Here we collect calculated values of the electron affinity, minimum direct gap and ionisation energy for 15 films that contain nitrogen. Every value comes from HSE06@PBE calculations run in GPAW 26.7.0. Note for reference: the atomic positions and cells were relaxed with PBE before these calculations were run.

| crystal | crystal structure | film | electron affinity (eV) | minimum direct gap (eV) | ionisation energy (eV) |
|---|---|---|---|---|---|
| CaCN2(11-20) | R-3m | 5.6 Å | 1.418 | 3.77 | 4.922 |
| BN(10-10) | wurtzite | 19.9 Å | 1.989 | 6.23 | 7.256 |
| YN(001) | rock salt | 14.7 Å | 2.637 | 1.32 | 3.957 |
| MgSiN2(11-20) | R3m | 6.2 Å | 2.950 | 2.95 | 5.891 |
| Si2N2O(110) | Cmc2_1 | 4.7 Å | 2.953 | 4.96 | 7.729 |
| GeSnN2(010) | Ima2 | 7.8 Å | 3.114 | 2.54 | 5.022 |
| NaNO2(010) | Imm2 | 5.5 Å | 3.117 | 4.54 | 7.656 |
| GaAlN2(100) | – | 10 Å, Al at the surface | 3.177 | 3.59 | 6.768 |
| Ga3AlN4(010) | Cm | 6.4 Å | 3.573 | 3.19 | 6.764 |
| Al2InN3(11-20) | – | 10 Å, In at the surface | 3.865 | 2.16 | 6.022 |
| Al5P4N(100) | Imm2 | 7.5 Å | 3.889 | 2.35 | 6.145 |
| GaN(110) | zinc blende | 6.4 Å | 4.027 | 2.73 | 6.648 |
| TaNO(001) | P2_1/c | 5.2 Å | 4.037 | 3.12 | 7.109 |
| Ga2InN3(010) | Cm | 10.0 Å | 4.308 | 1.77 | 6.011 |
| Ga3InN4(010) | Cm | 5.0 Å | 4.417 | 1.83 | 6.250 |

There is a tendency, rather than a strict rule, for a larger minimum direct gap to accompany a higher ionisation energy. One case running against this is CaCN2(11-20), whose minimum direct gap (3.77 eV) exceeds that of Ga3InN4(010) (1.83 eV) while its ionisation energy (4.922 eV) is lower than that of Ga3InN4(010) (6.250 eV).